I run PBE calculations in VASP for 7 crystals that contain yttrium, and the table shows the resulting formation energy, volume per atom and maximum atomic spin moment. The column with the mean atomic mass needs no calculation beyond the formula.

```
crystal,structure,formation energy (eV/atom),volume per atom (Å³),max. spin moment of an atom (μB),mean atomic mass (u)
Y6Ni16Si7,Fm-3m,-0.68,14.0,0.0,57.56
Y4V16B3C,P-6m2,-0.01,15.0,0.0,50.63
KYCr2O6,P-6m2,-2.06,11.8,1.5,32.80
Y5Mn4Rh11B4,P4/mmm,-0.52,15.0,2.8,76.65
YCr2Ga3,P6/mmm,-0.18,17.9,2.8,67.01
Y8CrIn3,P6_3mc,-0.25,28.0,3.1,92.31
Y2Mn5Rh3,Cmc2_1,-0.16,17.0,3.6,76.12
```

Crystals with a larger maximum atomic spin moment mostly have a higher mean atomic mass as well, though not without exception. Compare KYCr2O6 with Y6Ni16Si7. The maximum atomic spin moment is 1.5 μB for KYCr2O6 and 0.0 μB for Y6Ni16Si7. The mean atomic mass is 32.80 u and 57.56 u. So KYCr2O6 has the larger maximum atomic spin moment and yet the lower mean atomic mass.